Calculated change in volume per atom, density of states near the Fermi level and distance to the site's neighbours of point defects in crystals that contain sulfur

The table lists change in volume per atom, density of states near the Fermi level and distance to the site's neighbours for 6 point defects in crystals that contain sulfur, calculated with PBE in Quantum ESPRESSO.

| crystal | crystal structure | defect | change in volume (%) | DOS within 0.4 eV of the Fermi level (states/eV per atom) | mean distance to neighbours (Å) |
|---|---|---|---|---|---|
| Ni3S4 | Fd-3m | 16.7% Ga | 4.14 | 0.6 | 2.4092 |
| ZrWS2 | Pmm2 | 25% Se | 3.57 | 0.6 | 2.6047 |
| Co3S4 | Fd-3m | 12.5% Se | 1.93 | 0.6 | 2.3584 |
| Nb3S2O2 | Pm | 25% P | 0.84 | 0.5 | 2.4636 |
| VTl2CS | P-6m2 | 25% Pb | -0.23 | 0.5 | 2.9747 |
| Rb2Sc2Bi2S | I4/mmm | Sb-doped, cell of 35 atoms | -0.39 | 0.3 | 3.1076 |

The distance to the site's neighbours is largest for Sb-doped Rb2Sc2Bi2S, at 3.1076 Å, and smallest for Co3S4 with 12.5% Se, at 2.3584 Å. The density of states near the Fermi level and the distance to the site's neighbours tend to move in opposite directions: a higher density of states near the Fermi level mostly comes with a smaller distance to the site's neighbours. Compare ZrWS2 with 25% Se and Nb3S2O2 with 25% P: the density of states near the Fermi level is higher for ZrWS2 with 25% Se (0.6 states/eV per atom, against 0.5 states/eV per atom), but the distance to the site's neighbours is larger (2.6047 Å, against 2.4636 Å).